The following table gives calculated values of maximum gap near the Fermi level and maximum atomic spin moment for 6 point defects in crystals that contain silicon. All calculations used HSE06 and were run in VASP. The geometries used here come from an earlier relaxation with PBEsol.

```
crystal    crystal structure                               defect  max. gap near the Fermi level (eV)  max. spin moment of an atom (μB)
Si2GeN4                   Cc         Ge vacancy, cell of 27 atoms                               2.617                              0.56
Si3Ge3N8                  Pm                             6.25% Se                               1.822                              0.31
Si3SnO8                   C2           In-doped, cell of 24 atoms                               4.391                              0.27
Si3N4                 P6_3/m            S-doped, cell of 42 atoms                               3.496                              0.04
Si2GeO6                   C2                               25% Al                               5.144                              0.25
Mg2SiSnN4                I-4  Mg-on-Si antisite, cell of 40 atoms                               2.421                              0.29
```

Of all entries, the Ge vacancy in Si2GeN4 has the largest maximum atomic spin moment (0.56 μB) and S-doped Si3N4 the smallest (0.04 μB). A larger maximum atomic spin moment mostly goes with a smaller maximum gap near the Fermi level in this table. An exception: the Ge vacancy in Si2GeN4 has a larger maximum atomic spin moment than Si3Ge3N8 with 6.25% Se (0.56 μB and 0.31 μB), but the maximum gap near the Fermi level of the Ge vacancy in Si2GeN4, 2.617 eV, is larger than that of Si3Ge3N8 with 6.25% Se, 1.822 eV. Of the crystals in the table, 3 contain germanium. Their mean maximum atomic spin moment is 0.37 μB, against 0.20 μB for the others.